# Table of volume per atom, formation energy and density for crystals that contain nickel

This update covers 12 crystals that contain nickel, with the volume per atom, formation energy and density of each calculated with PET-OMat-S in UPET.

```
crystal        structure  volume per atom (Å³)  formation energy (eV/atom)  density (g/cm³)
CaNi2P2           I4/mmm                14.326                       -0.87            5.087
NiAuSn2            P-6m2                20.283                       -0.21           10.092
NiSiC       half-Heusler                10.835                        0.85            5.047
TaNi6W             P-6m2                12.070                       -0.18           12.330
MnCo2Ni4Ru         P-4m2                11.504                        0.04            9.177
Ni2CuRu            P-6m2                11.953                        0.11            9.794
Na2NiCl4            Pbam                21.652                       -1.43            2.700
Hf2NiCu             Amm2                16.644                       -0.31           11.953
Ni5AuSn2            Amm2                13.939                       -0.11           10.838
Al3CoNi2          P2_1/m                11.908                       -0.63            5.979
Ni3PtSi8            Cmmm                14.120                       -0.35            5.839
CrNiAs              Pmm2                13.528                       -0.08            7.594
```

Of the crystals in the table, Na2NiCl4 has the largest volume per atom, at 21.652 Å³, and NiSiC the smallest, at 10.835 Å³. Where the formation energy is higher, the volume per atom is usually smaller. Ni5AuSn2 and Al3CoNi2 go against this. The formation energy of Ni5AuSn2 is higher (-0.11 eV/atom versus -0.63 eV/atom), but its volume per atom, 13.939 Å³, is larger than the 11.908 Å³ of Al3CoNi2. CaNi2P2 and NiAuSn2 break the tendency too, since NiAuSn2 reaches the higher formation energy (-0.21 eV/atom against -0.87 eV/atom) but ends up with the larger volume per atom (20.283 Å³ against 14.326 Å³).